**Results for films with (11-20) faces: minimum direct gap and electron affinity**

Scope: 9 films with (11-20) faces. Quantities: minimum direct gap and electron affinity. Method: r2SCAN, run in the unnamed code.

| crystal | crystal structure | film | minimum direct gap (eV) | electron affinity (eV) |
|---|---|---|---|---|
| NaNbO3(11-20) | R3c | 8.2 Å | 3.394 | 4.160 |
| In3AsP2(11-20) | P3m1 | 10.5 Å | 1.283 | 4.006 |
| GaCuO2(11-20) | R-3m | 5.9 Å | 1.007 | 3.817 |
| Mg2ZnCdO4(11-20) | P3m1 | 8.3 Å | 2.053 | 3.715 |
| Al2CS(11-20) | R3m | 13.8 Å | 1.189 | 3.643 |
| ZnSe(11-20) | R3m | 6.0 Å | 2.646 | 3.410 |
| MgZn4Te5(11-20) | R3m | 8.7 Å | 2.440 | 3.131 |
| Mg3ZnO4(11-20) | R-3m | 6.0 Å | 2.018 | 2.933 |
| La2O3(11-20) | P-3m1 | 9.8 Å | 3.152 | 0.886 |

The minimum direct gap does not follow the electron affinity in any clear way here. NaNbO3(11-20) has the largest electron affinity in the table, 4.160 eV, and La2O3(11-20) the smallest, 0.886 eV.